Calculated minimum optical phonon frequency, formation energy and mean nearest-neighbour distance for crystals that contain germanium

Each of the 9 crystals that contain germanium in the table was calculated with SevenNet-l3i5 in SevenNet 0.13.0, and the table gives the resulting minimum optical phonon frequency, formation energy and mean nearest-neighbour distance.

```json
[
  {"crystal": "Ni5Pt3Si5Ge3 (Pm)", "min. optical phonon at Γ (cm⁻¹)": 47, "formation energy (eV/atom)": -0.51, "mean nearest-neighbour distance (Å)": 2.3489},
  {"crystal": "ScTaGe2O6 (Fm-3m)", "min. optical phonon at Γ (cm⁻¹)": -290, "formation energy (eV/atom)": -1.95, "mean nearest-neighbour distance (Å)": 2.1531},
  {"crystal": "SiGe3 (P-4m2)", "min. optical phonon at Γ (cm⁻¹)": 101, "formation energy (eV/atom)": 0.00, "mean nearest-neighbour distance (Å)": 2.4406},
  {"crystal": "ZrSi5Ge6 (C2)", "min. optical phonon at Γ (cm⁻¹)": 41, "formation energy (eV/atom)": 0.13, "mean nearest-neighbour distance (Å)": 2.4305},
  {"crystal": "Co3PdSi3Ge (Pm)", "min. optical phonon at Γ (cm⁻¹)": 95, "formation energy (eV/atom)": -0.46, "mean nearest-neighbour distance (Å)": 2.3160},
  {"crystal": "Co4Si3Ge (P2_1)", "min. optical phonon at Γ (cm⁻¹)": 111, "formation energy (eV/atom)": -0.53, "mean nearest-neighbour distance (Å)": 2.3329},
  {"crystal": "Ge6Se5S (P2/m)", "min. optical phonon at Γ (cm⁻¹)": -106, "formation energy (eV/atom)": -0.20, "mean nearest-neighbour distance (Å)": 2.8065},
  {"crystal": "MoSiGe (F222)", "min. optical phonon at Γ (cm⁻¹)": 92, "formation energy (eV/atom)": -0.27, "mean nearest-neighbour distance (Å)": 2.5706},
  {"crystal": "Pd4GePb (P-6m2)", "min. optical phonon at Γ (cm⁻¹)": 12, "formation energy (eV/atom)": -0.31, "mean nearest-neighbour distance (Å)": 2.6767}
]
```

In most pairs of crystals, the one with the higher formation energy also has the larger mean nearest-neighbour distance. The tendency does not hold for ZrSi5Ge6 and Pd4GePb. Although the formation energy of ZrSi5Ge6 is higher (0.13 eV/atom compared with -0.31 eV/atom), its mean nearest-neighbour distance of 2.4305 Å is smaller than the 2.6767 Å of Pd4GePb. Of all the entries, Ge6Se5S reaches the largest mean nearest-neighbour distance and ScTaGe2O6 the smallest, with 2.8065 Å and 2.1531 Å respectively.

Imaginary phonon frequencies are written as negative numbers in the following table, and any structure with such a frequency is not stable in the form considered. Not every crystal in this set has necessarily been made, and some exist only on paper. Calculations of this kind cannot settle whether they can be.